Films with (001) faces: work function and surface energy

The work function and surface energy shown below were computed for 14 films with (001) faces using PBEsol in GPAW 26.7.0.

```
crystal,crystal structure,film,work function (eV),surface energy (J/m²)
LuBi(001),rock salt,15.3 Å,4.079,0.59
VO2(001),rutile,5.6 Å,4.812,1.23
NiAs2(001),C2/c,13.1 Å,4.827,1.24
MnGa(001),P2_13,7.1 Å,4.368,1.57
AlPt(001),P2_13,4.9 Å,4.789,1.64
RhGe(001),Pnma,6.5 Å,4.684,1.79
TiAlW(001),Fmm2,7.0 Å,4.537,2.34
Fe3Ni2(001),Immm,13.1 Å,4.575,2.56
Rh(001),fcc,20.9 Å,5.183,2.74
Hf2Au(001),I4/mmm,17.3 Å,4.106,2.92
FeCo(001),P2/c,5.7 Å,4.506,2.92
Ta6Mo(001),C2/m,21.7 Å,3.856,3.06
Co2C(001),Pnnm,11.4 Å,5.221,3.20
Mo(001),bcc,4.7 Å,4.154,3.80
```

For these crystals, the surface energy and the work function appear to vary independently of one another. Of all entries, Mo(001) shows the highest surface energy and LuBi(001) the lowest.